### Band gaps computed for a set of crystals of space group R-3m that contain indium

The table lists band gaps for 10 crystals of space group R-3m that contain indium, calculated with LDA in Elk. All crystals were first relaxed with PBEsol, and the calculations were then performed on the relaxed structures. The mean atomic mass depends only on the formula of a crystal and is therefore not part of the calculated results. With LDA, calculated band gaps tend to be smaller than measured values.

| crystal | band gap (eV) | mean atomic mass (u) |
|---|---|---|
| InAg | 0.00 | 111 |
| InTlS2 | 0.31 | 96 |
| YIn4N5 | 0.55 | 62 |
| InSb | 0.00 | 118 |
| InAgS2 | 0.00 | 72 |
| In | 0.00 | 115 |
| InAgSe2 | 0.00 | 95 |
| NaInS2 | 1.65 | 50 |
| ScInN2 | 1.78 | 47 |
| NaInSe2 | 0.90 | 74 |

Separating the table into crystals that contain silver and those that do not gives mean band gaps of 0.00 eV for the 3 in the first group and 0.74 eV for the rest. There is a general tendency for a larger band gap to go with a lower mean atomic mass. A departure from this pattern is seen for InTlS2 and InAgS2. Their band gaps are 0.31 eV and 0.00 eV, so InTlS2 has the larger band gap, but the mean atomic masses are 96 u and 72 u, so the mean atomic mass of InTlS2 is higher.